## Crystals that contain strontium, calculated mean nearest-neighbour distance and density

Calculations with PET-OMat-S in UPET 0.3.1 gave the mean nearest-neighbour distance and density of 12 crystals that contain strontium, which are listed here. The mean atomic mass in the table is taken from the chemical formula, not from the calculations.

| crystal | structure | mean nearest-neighbour distance (Å) | mean atomic mass (u) | density (g/cm³) |
|---|---|---|---|---|
| BaSrCa8 | P4/m | 3.9247 | 54.6 | 2.0 |
| SrMg | P4/mmm | 3.6174 | 56.0 | 2.5 |
| SrCaAsI | Pmm2 | 2.9630 | 82.4 | 3.0 |
| SrZrPt4 | F-43m | 2.8702 | 159.9 | 14.1 |
| SrNiGe3 | I4mm | 2.5582 | 72.8 | 6.2 |
| Sr2CuO3 | Immm | 2.1528 | 47.8 | 5.3 |
| Sr2NbGaO6 | P4/mmm | 2.1308 | 43.4 | 5.5 |
| BaSrTiPbO6 | Pmm2 | 2.1236 | 57.6 | 6.5 |
| Sr2CdTeO6 | C2/m | 2.1014 | 51.1 | 5.9 |
| Sr2CoReO6 | I4/m | 2.0857 | 51.6 | 6.8 |
| SrCaTi2O6 | I-42m | 2.0839 | 31.9 | 4.5 |
| SrZrAl2O6 | R32 | 1.9752 | 32.9 | 5.2 |

The mean atomic mass and the mean nearest-neighbour distance generally rise together across the table. SrZrPt4 and BaSrCa8 run against this tendency: SrZrPt4 has the higher mean atomic mass (159.9 u against 54.6 u), yet its mean nearest-neighbour distance is smaller (2.8702 Å against 3.9247 Å). At 3.9247 Å, the mean nearest-neighbour distance of BaSrCa8 is the largest in the set. That of SrZrAl2O6, 1.9752 Å, is the smallest.